# Data on maximum lasting d-shell moment, quasiparticle mass enhancement and Sommerfeld coefficient for crystals that contain cobalt

This table contains calculated maximum lasting d-shell moment, quasiparticle mass enhancement and Sommerfeld coefficient for 6 crystals that contain cobalt. Method: PBEsol+DMFT. Program: w2dynamics. All structures had been relaxed with r2SCAN before these calculations. DMFT describes the paramagnet at 600 K. Mean atomic mass: obtained from the formula, not computed.

| crystal | max. lasting moment of a d shell (μB) | mean atomic mass (u) | mass enhancement | Sommerfeld coefficient γ (mJ/(K²·mol of atoms)) |
|---|---|---|---|---|
| Co2Si3Ge (Pn-3m) | 0.010 | 46 | 1.11 | 0.733 |
| Co3IrSi3Ge (R3) | 0.099 | 66 | 1.28 | 0.489 |
| Al3CoNi2 (P-3m1) | 0.312 | 43 | 1.40 | 2.164 |
| Co3Ni3Pd (R3m) | 1.309 | 66 | 2.75 | 19.043 |
| CoNiPt2 (P4/mmm) | 1.595 | 127 | 3.07 | 19.689 |
| Co2NiPt5 (I4/mmm) | 1.650 | 144 | 3.30 | 21.371 |

Sorting by quasiparticle mass enhancement and sorting by maximum lasting d-shell moment give the same order of crystals without exception. The largest maximum lasting d-shell moment in the table belongs to Co2NiPt5 (1.650 μB), the smallest maximum lasting d-shell moment to Co2Si3Ge (0.010 μB).